Band gap, electron affinity and ionisation energy of films with (11-20) faces

Below are PBE+D3 values of band gap, electron affinity and ionisation energy for 7 films with (11-20) faces, obtained with VASP 6.6.1. Before these calculations, each structure was relaxed with LDA.

\begin{tabular}{lrrrrr}
\hline
crystal & crystal structure & film & band gap (eV) & electron affinity (eV) & ionisation energy (eV) \\
\hline
Hg2TeS(11-20) & R3m & 8.7 Å & 0.706 & 4.4 & 5.1 \\
ZnCdO2(11-20) & R3m & 10.0 Å & 0.706 & 4.9 & 5.6 \\
CdHgSeS(11-20) & R3m & 8.4 Å & 1.074 & 4.5 & 5.5 \\
CsICl2(11-20) & R-3m & 15.0 Å & 2.115 & 3.5 & 5.6 \\
Ge3C(11-20) & P3m1 & 8.9 Å & 0.253 & 4.3 & 4.6 \\
MgHgSe2(11-20) & P3m1 & 6.4 Å & 1.753 & 3.9 & 5.7 \\
Li3Sb(11-20) & P6\_3/mmc & 11.4 Å & 0.674 & 3.5 & 4.2 \\
\hline
\end{tabular}

The band gap is largest for CsICl2(11-20), at 2.115 eV, and smallest for Ge3C(11-20), at 0.253 eV. A higher ionisation energy tends to go with a larger band gap. One departure: ZnCdO2(11-20) exceeds CdHgSeS(11-20) in ionisation energy (5.6 eV against 5.5 eV), while its band gap of 0.706 eV is smaller than the 1.074 eV of CdHgSeS(11-20).